## Calculated effective hole mass, minimum direct gap and effective electron mass of crystals that contain tin

For 10 crystals that contain tin, the table gives effective hole mass, minimum direct gap and effective electron mass. The values come from GLLB-SC calculations run in GPAW. The calculations start from structures already relaxed with PBE.

| crystal | structure | hole mass (mₑ) | minimum direct gap (eV) | electron mass (mₑ) |
|---|---|---|---|---|
| Na2SrSnO4 | P-6m2 | 2.9 | 2.455 | 0.621 |
| Ge3SnO8 | Cmmm | 2.2 | 2.596 | 0.240 |
| HfSnO4 | P-42_1m | 1.5 | 4.740 | 0.438 |
| Ge5SnN8 | F-43m | 1.0 | 2.433 | 0.158 |
| Zr2SnN4 | Imma | 0.7 | 2.991 | 0.352 |
| SiSnC2 | R3m | 0.4 | 2.804 | 0.330 |
| Zn2GeSnN4 | Pc | 0.4 | 1.512 | 0.125 |
| SnC | wurtzite | 0.2 | 1.193 | 0.081 |
| GeSnSb4Se8 | P1 | 0.2 | 0.339 | 0.213 |
| Ge4SnTe4S | Cm | 0.2 | 0.687 | 0.194 |

- At the top of the range in effective electron mass stands Na2SrSnO4 with 0.621 mₑ. At the bottom stands SnC with 0.081 mₑ.
- Crystals with a larger effective electron mass mostly have a larger minimum direct gap as well.
- GeSnSb4Se8 and Zn2GeSnN4 go against this: GeSnSb4Se8 has the larger effective electron mass of the two (0.213 mₑ against 0.125 mₑ), yet its minimum direct gap is smaller, 0.339 eV against 1.512 eV.